**Crystals that contain oxygen: net spin moments per atom**

Below you will find 8 crystals that contain oxygen. Their net spin moments per atom were computed with PBE+U in Quantum ESPRESSO. We did not relax the structures with the same method. They had already been relaxed with PBEsol. Unlike the other columns, the mean atomic mass is taken from the formula and not from the calculations.

| crystal | structure | net moment per atom (μB) | mean atomic mass (u) |
|---|---|---|---|
| TaNbFe2O8 | Imm2 | 0.833 | 42.8 |
| TaNbCr2O8 | Imm2 | 0.500 | 42.2 |
| Sc2FeBiO6 | Cm | 0.500 | 45.1 |
| Cu2SeSO8 | Amm2 | 0.167 | 30.5 |
| HfTiV2O8 | Pm | 0.167 | 38.0 |
| Ti2NbVO8 | Cm | 0.167 | 30.6 |
| Zn2CuAs2O8 | P-1 | 0.077 | 36.3 |
| NiO | R-3m | 0.000 | 37.3 |

TaNbFe2O8 comes out on top in net spin moment per atom, at 0.833 μB, while NiO sits at the bottom with 0.000 μB. On the whole, a higher mean atomic mass goes with a larger net spin moment per atom in this table. Expect some exceptions.

Compare NiO with Cu2SeSO8: NiO has a higher mean atomic mass (37.3 u versus 30.5 u), and still its net spin moment per atom of 0.000 μB is smaller than the 0.167 μB of Cu2SeSO8. Taking only the 3 crystals that contain niobium, the mean net spin moment per atom comes to 0.500 μB. The rest of the table gives 0.182 μB.